Here are 11 films that contain platinum with their net spin moment per atom, work function and density of states near the Fermi level. None of these numbers were measured. They come from r2SCAN calculations run in the unnamed plane-wave code. The atom positions and cell shapes come from an earlier relaxation with PBE.

```
crystal              crystal structure                     film  net moment per atom (μB)  work function (eV)  DOS within 0.2 eV of the Fermi level (states/eV per atom)
Ni2Cu5Pt7(11-20)                     –  10 Å, Ni at the surface                       0.2                4.78                                                      0.653
Co2Cu5Pt7(11-20)                     –  10 Å, Co at the surface                       0.4                4.59                                                      0.543
Al3Co3Ni2Pt2(11-20)                  –   8 Å, Co at the surface                       0.7                4.48                                                      0.492
FeHgPt2(110)                    P4/mmm                    4.1 Å                       1.0                4.89                                                      0.434
MnNi6Pt(111)                         –   8 Å, Mn at the surface                       1.1                5.00                                                      0.863
Fe2Ni9Pt(0001)                   P-3m1                   18.6 Å                       1.1                5.13                                                      0.701
CoPt(11-20)                          –   8 Å, Co at the surface                       1.2                4.77                                                      0.949
MnPt3(111)                  Cu3Au type                    6.8 Å                       1.2                5.18                                                      0.829
Fe5Ni4Pt(110)                     Pmmm                    4.2 Å                       1.9                4.75                                                      0.920
Fe3CoNiPt(010)                    Amm2                    3.7 Å                       2.1                4.67                                                      0.959
Fe2CoPt(010)                      Immm                    4.3 Å                       2.2                4.99                                                      0.753
```

The density of states near the Fermi level and the net spin moment per atom tend to rise together. Where the density of states near the Fermi level is higher, the net spin moment per atom is usually larger too. The tendency does not hold for CoPt(11-20) and Fe2CoPt(010). With 0.949 states/eV per atom against 0.753 states/eV per atom, CoPt(11-20) has the higher density of states near the Fermi level, but with 1.2 μB against 2.2 μB, its net spin moment per atom is smaller. Fe2CoPt(010) has the largest net spin moment per atom in the table, at 2.2 μB. Ni2Cu5Pt7(11-20) has the smallest, at 0.2 μB. By density of states near the Fermi level, CoPt(11-20) and Fe3CoNiPt(010) are almost twins, at 0.949 states/eV per atom and 0.959 states/eV per atom. By net spin moment per atom they are not. It is 1.2 μB for CoPt(11-20) and 2.1 μB for Fe3CoNiPt(010). On average, the net spin moment per atom is 1.7 μB for the 5 crystals that contain iron, and 0.8 μB for the others.